The table below lists the elastic constant C44, formation energy, minimum optical phonon frequency and lattice parameter a of 13 crystals of space group I4mm that contain germanium, all calculated with PBEsol in the unnamed plane-wave code.

| crystal | C44 (GPa) | formation energy (eV/atom) | min. optical phonon at Γ (cm⁻¹) | a (Å) |
|---|---|---|---|---|
| WSiGe | 177.20 | -0.215 | 186.07 | 3.25 |
| TiWGe | 99.64 | -0.263 | 175.51 | 3.30 |
| VSiGe | 178.19 | -0.347 | 219.83 | 3.18 |
| MoSiGe | 182.01 | -0.400 | 201.09 | 3.24 |
| BaAuSi2Ge | 56.61 | -0.469 | 89.86 | 4.53 |
| SrNiGe3 | 51.22 | -0.531 | 110.82 | 4.33 |
| BaIn2AuGe | 33.76 | -0.548 | 57.20 | 4.66 |
| Ti3TaGe2 | 73.83 | -0.583 | 105.93 | 3.63 |
| BaAl2AuGe | 53.02 | -0.597 | 83.17 | 4.43 |
| BaPdSiGe2 | 53.00 | -0.620 | 110.54 | 4.50 |
| SrRhGe3 | 40.61 | -0.633 | 104.48 | 4.43 |
| HfTi3Ge2 | 81.31 | -0.685 | 104.48 | 3.69 |
| ZrTi3Ge2 | 78.53 | -0.716 | 115.06 | 3.71 |

Here lattice parameter a and elastic constant C44 pull in opposite directions. Where the lattice parameter a is larger, the elastic constant C44 is usually lower. BaAuSi2Ge and SrNiGe3 go against this trend. BaAuSi2Ge has the larger lattice parameter a (4.53 Å against 4.33 Å), yet its elastic constant C44 is higher, at 56.61 GPa against 51.22 GPa. MoSiGe has the highest elastic constant C44 in the table, at 182.01 GPa, and BaIn2AuGe the lowest, at 33.76 GPa.